We computed the elastic constant C13, elastic constant C33 and shear modulus of 17 crystals of two elements with vdW-DF-C09 in SIESTA. The values are listed below.

| crystal | structure | C13 (GPa) | C33 (GPa) | shear modulus (GPa) |
|---|---|---|---|---|
| HgCl2 | R-3m | 19.4 | 33.2 | 9.9 |
| CaCl2 | R-3m | 18.1 | 19.5 | 11.2 |
| PdPb2 | I4/mmm | 51.2 | 67.7 | 12.9 |
| In2Te5 | I4/m | 10.5 | 54.4 | 13.7 |
| MgCl2 | CdI2 type | 10.6 | 32.8 | 16.3 |
| NbTe2 | P6_3/mmc | 19.6 | 73.8 | 25.7 |
| SnS2 | CdI2 type | 19.8 | 37.1 | 26.2 |
| PtTe2 | CdI2 type | 43.7 | 55.1 | 30.1 |
| Mg3P2 | P-3m1 | 33.1 | 96.5 | 31.8 |
| PtSe2 | CdI2 type | 47.1 | 48.2 | 33.2 |
| AlN | P-6m2 | 43.0 | 66.7 | 34.8 |
| AgAu | P4/mmm | 128.3 | 166.2 | 35.1 |
| In2O3 | P-3m1 | 121.3 | 148.9 | 38.4 |
| GaP | wurtzite | 31.6 | 173.2 | 49.1 |
| La2O3 | P-3m1 | 92.0 | 141.5 | 52.4 |
| RhW | WC type | 200.1 | 584.2 | 115.8 |
| BP | wurtzite | 29.6 | 447.6 | 156.7 |

In most cases, a higher elastic constant C33 goes together with a higher shear modulus. PdPb2 is an exception to this trend: its elastic constant C33 is higher than that of SnS2 (67.7 GPa against 37.1 GPa), yet its shear modulus is lower (12.9 GPa against 26.2 GPa). The tendency is broken again by NbTe2 and PtSe2. For NbTe2 we find a higher elastic constant C33 than for PtSe2, namely 73.8 GPa against 48.2 GPa, and yet a shear modulus of 25.7 GPa, which is lower than the 33.2 GPa found for PtSe2. Of all entries, BP shows the highest shear modulus, at 156.7 GPa, while HgCl2 shows the lowest shear modulus, at 9.9 GPa.